# Table of defect formation energy and maximum shift of a host atom for boron interstitials

Using UPET 0.3.1 with PET-MAD-S 1.6, we computed defect formation energy and maximum shift of a host atom for 13 boron interstitials. The values follow.

```
crystal  crystal structure                            defect  defect formation energy (eV)  max. shift of a host atom (Å)
Ta2NbN3             Pmc2_1  B interstitial, cell of 25 atoms                         3.344                          0.232
W3Mo2N5                 Cm  B interstitial, cell of 31 atoms                         3.073                          0.762
BiAs                   R3m  B interstitial, cell of 33 atoms                         2.686                          0.932
Al3Pd2               P-3m1  B interstitial, cell of 31 atoms                         2.342                          0.199
Ru2B3             P6_3/mmc  B interstitial, cell of 41 atoms                         2.308                          0.084
TiNbC2              P4/mmm  B interstitial, cell of 33 atoms                         1.996                          0.284
LaB2C2              P4/mbm  B interstitial, cell of 31 atoms                         1.438                          0.168
Al4In               I4/mmm  B interstitial, cell of 26 atoms                         1.065                          0.269
MgRh             CsCl type  B interstitial, cell of 33 atoms                         0.215                          0.535
Nb                     bcc  B interstitial, cell of 33 atoms                         0.013                          0.476
TiSi                  Cmmm  B interstitial, cell of 33 atoms                        -0.055                          0.816
ScZr2C3             I4/mmm  B interstitial, cell of 31 atoms                        -0.435                          0.278
Ti8C5                 R-3m  B interstitial, cell of 27 atoms                        -0.608                          0.051
```

No clear link between the maximum shift of a host atom and the defect formation energy appears here. The energies given are for neutral defects and for exchange of atoms with the pure elements.